Density, formation energy and volume per atom of crystals of space group Cm

Table 1 gives calculated values of density, formation energy and volume per atom for 8 crystals of space group Cm. The calculations used LDA and were run in SIESTA 5.4.2.

\begin{tabular}{lrrr}
\hline
crystal & density (g/cm³) & formation energy (eV/atom) & volume per atom (Å³) \\
\hline
Al5Ru3Mo3 & 7.7 & -0.1957 & 14.24 \\
Nb2WMoS8 & 5.7 & -1.2112 & 17.57 \\
AlIn3B2As6 & 5.4 & 0.0316 & 21.78 \\
ZnGe2SnN4 & 6.1 & -0.1850 & 13.13 \\
Ga4SbAs3 & 5.4 & -0.2420 & 23.86 \\
AlSb2AsP2 & 4.3 & 0.0628 & 26.29 \\
NiPd2Pt2 & 16.1 & -0.0045 & 13.67 \\
Mg2SnSe2O2 & 4.2 & -1.4882 & 20.36 \\
\hline
\end{tabular}

The data show a tendency for the volume per atom and the density to move in opposite directions. A crystal with a larger volume per atom mostly has a lower density. A counterexample is found in Ga4SbAs3 and Mg2SnSe2O2. With 23.86 Å³ against 20.36 Å³, Ga4SbAs3 has the larger volume per atom. With 5.4 g/cm³ against 4.2 g/cm³, its density is still higher than that of Mg2SnSe2O2. A larger volume per atom lowers density, and a heavier mean atomic mass raises it. For Ga4SbAs3 the second effect dominates, with 78 u against 51 u for Mg2SnSe2O2. It is therefore denser than Mg2SnSe2O2. Across the table, the volume per atom is largest for AlSb2AsP2 and smallest for ZnGe2SnN4. The two values are 26.29 Å³ and 13.13 Å³. A mean volume per atom of 23.98 Å³ is found for the 3 crystals that contain arsenic. The other crystals give a mean of 15.79 Å³.